**Crystals of four elements: calculated Debye temperature, volume per atom, elastic constant C12 and Young's modulus**

The table lists the Debye temperature, volume per atom, elastic constant C12 and Young's modulus of 11 crystals of four elements, which we calculate with Stillinger-Weber in LAMMPS 22 Jul 2025.

<table>
<tr><th>crystal</th><th>structure</th><th>elastic Debye temperature (K)</th><th>volume per atom (Å³)</th><th>C12 (GPa)</th><th>Young's modulus (GPa)</th></tr>
<tr><td>Zn6TeSeS4</td><td>P3m1</td><td>331</td><td>22.02</td><td>85</td><td>95</td></tr>
<tr><td>Zn6Te4SeS</td><td>P3</td><td>266</td><td>25.94</td><td>60</td><td>80</td></tr>
<tr><td>CdHg5Te3S3</td><td>P3m1</td><td>165</td><td>29.08</td><td>40</td><td>47</td></tr>
<tr><td>Zn3CdTe3Se</td><td>P3m1</td><td>216</td><td>28.11</td><td>39</td><td>58</td></tr>
<tr><td>Cd3HgSeS3</td><td>P3m1</td><td>273</td><td>25.59</td><td>39</td><td>86</td></tr>
<tr><td>Cd5HgSeS5</td><td>P31m</td><td>291</td><td>25.34</td><td>38</td><td>91</td></tr>
<tr><td>Cd3Hg3Se5S</td><td>P3m1</td><td>212</td><td>27.41</td><td>37</td><td>66</td></tr>
<tr><td>Zn2CdHg3Te6</td><td>P3m1</td><td>164</td><td>31.81</td><td>37</td><td>46</td></tr>
<tr><td>Zn3Cd3Te5S</td><td>P3m1</td><td>212</td><td>29.52</td><td>36</td><td>57</td></tr>
<tr><td>Cd3HgSe3S</td><td>R3m</td><td>242</td><td>27.05</td><td>35</td><td>76</td></tr>
<tr><td>Cd5HgTe4Se2</td><td>P3m1</td><td>193</td><td>31.85</td><td>33</td><td>55</td></tr>
</table>

The volume per atom is largest for Cd5HgTe4Se2, at 31.85 Å³, and smallest for Zn6TeSeS4, at 22.02 Å³. We see volume per atom and Young's modulus move in opposite directions in most rows: a crystal with a larger volume per atom usually has a lower Young's modulus. Zn3Cd3Te5S and CdHg5Te3S3 go against this tendency. The volume per atom of Zn3Cd3Te5S is larger (29.52 Å³ against 29.08 Å³), yet its Young's modulus is higher (57 GPa against 47 GPa). Among the crystals that contain sulfur, 8 in all, the mean volume per atom is 26.49 Å³. For the rest it is 30.59 Å³.